The table gives calculated values for 7 point defects in crystals that contain gallium. It shows the maximum shift of a host atom and outward shift of the neighbours. We used PBEsol in VASP for all of them.

```
crystal       crystal structure                                                                                     defect  max. shift of a host atom (Å)  mean outward shift of neighbours (Å)
GaN                    wurtzite                                                                N vacancy, cell of 35 atoms                           0.06                                −0.055
GaIn2Sb3                   P3m1  Sb-on-In antisite (site 1 of 2), +2% biaxial strain in the (0001) plane, cell of 24 atoms                           0.13                                 0.103
Al5GaN6                    P31m                                                  N vacancy (site 2 of 3), cell of 35 atoms                           0.05                                −0.027
Al2Ga3InP3N3               P31m                                        P vacancy (next to 1 Al and 3 Ga), cell of 35 atoms                           0.38                                −0.105
Ga2In2AsP3                  R3m                                           P-on-Ga antisite (site 1 of 2), cell of 32 atoms                           0.16                                −0.036
GaInCu2O4                 P-3m1                                                 O vacancy (next to 1 Cu), cell of 31 atoms                           0.29                                −0.294
Ga5InAs4P2                 P3m1                                                 Ga vacancy (site 3 of 5), cell of 35 atoms                           2.10                                −0.573
```

In the table, the outward shift of the neighbours ranges from −0.573 Å for the Ga vacancy in Ga5InAs4P2 to 0.103 Å for the Sb-on-In antisite in GaIn2Sb3. So the Sb-on-In antisite in GaIn2Sb3 has the largest outward shift of the neighbours and the Ga vacancy in Ga5InAs4P2 the smallest outward shift of the neighbours. In most cases, a larger outward shift of the neighbours goes with a smaller maximum shift of a host atom. There may be exceptions. Compare the Sb-on-In antisite in GaIn2Sb3 with the N vacancy in GaN. The outward shift of the neighbours is larger for the Sb-on-In antisite in GaIn2Sb3 (0.103 Å) than for the N vacancy in GaN (−0.055 Å). But the maximum shift of a host atom of the Sb-on-In antisite in GaIn2Sb3 (0.13 Å) is larger than that of the N vacancy in GaN (0.06 Å).